**Table of volume per atom and Young's modulus for crystals of space group P4mm that contain silver**

Listed below are 12 crystals of space group P4mm that contain silver with their volume per atom and Young's modulus, as obtained from PBEsol calculations in VASP.

| crystal | volume per atom (Å³) | Young's modulus (GPa) |
|---|---|---|
| Zr2Ti2CuAg | 17.6 | 117.0 |
| K2Ag2TeSe | 27.2 | 34.7 |
| Cs2LiAgCl4 | 28.9 | 18.3 |
| TiAlCoAg | 14.0 | 147.8 |
| Na2Ag2TeSe | 23.0 | 40.2 |
| Li2Ag2TeSe | 19.7 | 43.1 |
| CuAgIrRu | 13.9 | 271.1 |
| Al3NiAgIr | 13.7 | 181.3 |
| NaLiAg2Se2 | 19.8 | 39.1 |
| Ti2CuAg | 15.1 | 161.7 |
| Cu2Ag2TeSe | 18.1 | 36.7 |
| NiCu2Ag | 12.4 | 125.5 |

Cs2LiAgCl4 has the lowest Young's modulus in the table, at 18.3 GPa. The highest Young's modulus, 271.1 GPa, is found for CuAgIrRu. Crystals with a higher Young's modulus tend to have a smaller volume per atom. An exception is Na2Ag2TeSe: its Young's modulus is higher than that of Cu2Ag2TeSe (40.2 GPa against 36.7 GPa), but its volume per atom is larger (23.0 Å³ against 18.1 Å³). A further exception is CuAgIrRu: its Young's modulus is higher than that of NiCu2Ag (271.1 GPa against 125.5 GPa), yet its volume per atom is larger (13.9 Å³ against 12.4 Å³). In Li2Ag2TeSe 43.1 GPa, Na2Ag2TeSe 40.2 GPa, K2Ag2TeSe 34.7 GPa, only one element changes, and the Young's modulus decreases with each step down its group.